How crystals of space group Cm compare in band gaps

For 7 crystals of space group Cm, we calculated the band gaps with TASK, using VASP 6.6.1, and gathered the results in the table. The atomic positions and cell shapes come from an earlier relaxation with r2SCAN. Unlike the other properties, the mean atomic mass needs no calculation beyond simple arithmetic, since it comes straight from the formula.

```
crystal,mean atomic mass (u),band gap (eV)
Ta3VB4,80,0.00
TaV3B4,47,0.00
Nb2V2N5,40,0.00
CdHg3Se4,129,0.22
ScZnCuSe3,68,1.68
ZnAlCuSe3,65,1.84
CuCNO,26,3.06
```

There is no clear trend linking mean atomic mass and band gap among these crystals. Split the table in two. The 3 crystals that contain copper average 2.19 eV in band gap, the others 0.06 eV.